The workflow computed bulk modulus and mean nearest-neighbour distance for 8 crystals of space group P6_3/mmc. It used PBEsol as the method and VASP 6.6.1 as the program. The results are collected in the following table.

```json
[
  {"crystal": "Ru2P3", "bulk modulus (GPa)": 169.2, "mean nearest-neighbour distance (Å)": 2.3521},
  {"crystal": "HfBeSi", "bulk modulus (GPa)": 155.3, "mean nearest-neighbour distance (Å)": 2.3392},
  {"crystal": "HfTiSi", "bulk modulus (GPa)": 148.8, "mean nearest-neighbour distance (Å)": 2.6560},
  {"crystal": "LaSiGe", "bulk modulus (GPa)": 74.8, "mean nearest-neighbour distance (Å)": 2.7184},
  {"crystal": "LiAuSn", "bulk modulus (GPa)": 70.9, "mean nearest-neighbour distance (Å)": 2.7991},
  {"crystal": "In", "bulk modulus (GPa)": 44.4, "mean nearest-neighbour distance (Å)": 3.3005},
  {"crystal": "KHgAs", "bulk modulus (GPa)": 29.3, "mean nearest-neighbour distance (Å)": 2.9474},
  {"crystal": "CsHgSb", "bulk modulus (GPa)": 23.5, "mean nearest-neighbour distance (Å)": 3.2092}
]
```

The bulk modulus and the mean nearest-neighbour distance mostly move in opposite directions. Where the bulk modulus is higher, the mean nearest-neighbour distance is usually smaller. Compare Ru2P3 with HfBeSi. The bulk modulus is 169.2 GPa for Ru2P3 and 155.3 GPa for HfBeSi, so it is higher for Ru2P3. The mean nearest-neighbour distance is 2.3521 Å for Ru2P3 and 2.3392 Å for HfBeSi, which is larger for Ru2P3. For In, the mean nearest-neighbour distance is 3.3005 Å. No other crystal in the table reaches this value. At the other end, HfBeSi has the smallest mean nearest-neighbour distance, 2.3392 Å.